Below are effective electron mass and minimum direct gap of 6 crystals of two elements, calculated with PBE using GPAW 26.7.0. Relaxation was done separately, with r2SCAN+D3(BJ).

```
crystal,electron mass (mₑ),minimum direct gap (eV)
ZrS2 (P6_3mc),0.660,1.38
SnS2 (P6_3mc),0.389,1.61
TiBr4 (C2/c),3.502,1.75
WS2 (R3m),0.576,1.84
HfS2 (P6_3mc),0.590,1.85
HfS2 (CdI2 type),0.589,1.86
```

The effective electron mass ranges from 0.389 mₑ for SnS2 to 3.502 mₑ for TiBr4. Sorting by the minimum direct gap does not sort the effective electron mass in any clear way.